Calculated elastic constant C12 and volume per atom of crystals of three elements

For 10 crystals of three elements, the table gives the elastic constant C12 and volume per atom. These are calculated values, obtained with WC in SIESTA 5.4.2. We include the mean atomic mass for reference. It comes from the chemical formula, not from the calculations.

```
crystal             C12 (GPa)  mean atomic mass (u)  volume per atom (Å³)
Cs2IBr (Heusler)         7.88                118.16                41.733
CdSnSb2 (I-42d)         35.75                118.66                34.858
Ca3SbN (Pm-3m)          26.47                 51.20                22.261
BaAu2O2 (I4_1/amd)      33.36                112.65                18.649
SrSb2O6 (P-31m)        108.23                 47.46                14.838
YIn3N4 (Pm-3m)         102.90                 61.17                13.367
Cu7AgO4 (R-3m)         171.58                 51.39                12.962
YScN2 (P4/mmm)          77.14                 40.47                12.922
Sc3TiN4 (Pm-3m)        107.64                 29.85                10.661
Ti3NbN4 (Pm-3m)        106.81                 36.57                 9.762
```

The elastic constant C12 is highest for Cu7AgO4, at 171.58 GPa, and lowest for Cs2IBr, at 7.88 GPa. The elastic constant C12 and the volume per atom tend to move in opposite directions: crystals with a higher elastic constant C12 usually have a smaller volume per atom. SrSb2O6 and YScN2 go against the tendency. Although the elastic constant C12 of SrSb2O6 is higher (108.23 GPa versus 77.14 GPa), its volume per atom is larger than that of YScN2 (14.838 Å³ versus 12.922 Å³).